### Fermi velocity, heat capacity at 300 K and mean nearest-neighbour distance in a set of crystals that contain nickel

We calculated the Fermi velocity, heat capacity at 300 K and mean nearest-neighbour distance of 8 crystals that contain nickel with PBEsol, using VASP. The results are summarized in the table.

```
crystal,structure,mean Fermi velocity (×10⁵ m/s),isobaric heat capacity at 300 K (J/(K·mol of atoms)),mean nearest-neighbour distance (Å)
NbGaNi2,Heusler,3.286,24.92,2.558
ScGaNi2,Heusler,4.762,24.48,2.582
AlNi,C2/m,4.916,22.71,2.431
MgNi2Sn,Heusler,6.603,24.41,2.639
MgNiP,half-Heusler,5.626,23.36,2.402
AlNiCu2,F-43m,8.169,23.76,2.470
LiNi2Sn,Heusler,5.474,23.29,2.563
InNiSb,half-Heusler,7.498,25.02,2.680
```

Crystals with a larger mean nearest-neighbour distance tend to have a higher heat capacity at 300 K as well. Compare MgNi2Sn with NbGaNi2: the mean nearest-neighbour distance is 2.639 Å for MgNi2Sn and 2.558 Å for NbGaNi2, so MgNi2Sn has the larger mean nearest-neighbour distance. Its heat capacity at 300 K, however, is lower, 24.41 J/(K·mol of atoms) against 24.92 J/(K·mol of atoms).